**Results for zinc-doped crystals, maximum atomic spin moment and gap between filled and empty levels**

Below are maximum atomic spin moment and gap between filled and empty levels for 8 zinc-doped crystals. Every value comes from PBEsol calculations done in Quantum ESPRESSO.

```
crystal      crystal structure                      defect  max. spin moment of an atom (μB)  gap between filled and empty levels (eV)
La2ScAlO6                  R-3  Zn-doped, cell of 40 atoms                             0.155                                     0.000
LiAl10CuO16               P2/m  Zn-doped, cell of 28 atoms                             0.622                                     0.288
LiF                  rock salt  Zn-doped, cell of 54 atoms                             0.216                                     0.395
MgCr2O4               I4_1/amd  Zn-doped, cell of 28 atoms                             2.308                                     1.264
NaGaSi2O6                 C2/c  Zn-doped, cell of 40 atoms                             0.126                                     0.000
LiCoO2                    R-3m  Zn-doped, cell of 28 atoms                             0.133                                     0.000
NiCO3                     R-3c  Zn-doped, cell of 40 atoms                             1.526                                     1.334
Al2GaInO6                   R3  Zn-doped, cell of 40 atoms                             0.096                                     0.000
```

The 3 crystals that contain aluminium have a mean gap between filled and empty levels of 0.096 eV, against 0.599 eV for the rest. Crystals with a larger maximum atomic spin moment tend to have a larger gap between filled and empty levels as well, though not in every case. An exception is Zn-doped LiAl10CuO16 against Zn-doped LiF. Its maximum atomic spin moment is larger (0.622 μB against 0.216 μB), yet its gap between filled and empty levels is smaller (0.288 eV against 0.395 eV).